The maximum atomic spin moment and maximum gap near the Fermi level shown here for 19 point defects in crystals that contain germanium were not measured but calculated, with PBEsol as implemented in SIESTA.

| crystal | crystal structure | defect | max. spin moment of an atom (μB) | max. gap near the Fermi level (eV) |
|---|---|---|---|---|
| K2GeF6 | P-3m1 | Al-doped, cell of 54 atoms | 0.154 | 5.85 |
| Si3GeO8 | C2 | B-doped, cell of 24 atoms | 0.278 | 4.62 |
| TiGeO4 | F-43m | Ge vacancy, cell of 23 atoms | 0.877 | 3.67 |
| Si2GeN4 | Pm | C-doped, cell of 28 atoms | 0.551 | 2.75 |
| Li4Cd2SiGeO8 | Pm | Cd vacancy (site 1 of 2), cell of 31 atoms | 0.405 | 2.62 |
| Si2GeSnO8 | Cmmm | Si vacancy, cell of 23 atoms | 0.604 | 2.33 |
| NaTaGeO5 | C2/c | Ta vacancy, cell of 31 atoms | 1.092 | 2.28 |
| SiGe3N4O2 | P1 | Ge vacancy (site 1 of 3), cell of 29 atoms | 0.769 | 2.06 |
| ZrHfGe2O8 | I-4 | Sb-doped, cell of 24 atoms | 0.260 | 2.03 |
| ZnGeO3 | R3c | Zn-on-Ge antisite, cell of 40 atoms | 0.150 | 1.90 |
| Ge2SiN4 | Cc | Si vacancy, cell of 27 atoms | 0.599 | 1.79 |
| Si3Ge3N8 | Pm | 6.25% C | 0.679 | 1.59 |
| Zn2GeSnO6 | R3 | Sn vacancy, cell of 39 atoms | 0.405 | 1.55 |
| Ge2N2O | Cmc2_1 | N vacancy, cell of 29 atoms | 0.232 | 1.21 |
| K4PtGeF12 | P-3m1 | H interstitial, cell of 37 atoms | 0.650 | 1.00 |
| HfGe2N4 | Cc | C-doped, cell of 28 atoms | 0.403 | 0.97 |
| Ge3N4 | P6_3/m | C-doped, cell of 42 atoms | 0.558 | 0.82 |
| GeSn3O8 | Pmmm | Sn vacancy (site 1 of 3), cell of 23 atoms | 0.577 | 0.81 |
| GeSnO4 | Pmn2_1 | Sn vacancy, cell of 23 atoms | 0.636 | 0.79 |

The maximum atomic spin moment did not follow the maximum gap near the Fermi level in any recognizable way among these crystals. Among these crystals, the Zn-on-Ge antisite in ZnGeO3 had the smallest maximum atomic spin moment (0.150 μB) and the Ta vacancy in NaTaGeO5 the largest (1.092 μB).